# Calculated shear modulus and transverse speed of sound of crystals of space group I4/mmm that contain chlorine

The table lists the shear modulus and transverse speed of sound of 7 crystals of space group I4/mmm that contain chlorine. All values were calculated with PBEsol in the unnamed plane-wave code.

```
crystal,shear modulus (GPa),transverse speed of sound (km/s)
Ba3In2Cl2O5,34,2.4
K2Na3Cl5,12,2.4
K2Na4MnCl8,10,2.2
K4IBr2Cl,9,1.7
K4I2BrCl,8,1.6
CsK3I2Cl2,7,1.5
Cs3KI2Cl2,5,1.3
```

Now group the crystals. Those that contain iodine number 4. Their transverse speed of sound averages 1.5 km/s, against 2.3 km/s for the others. Sort the crystals by transverse speed of sound. The shear modulus then mostly grows as well. So a higher transverse speed of sound tends to mean a higher shear modulus.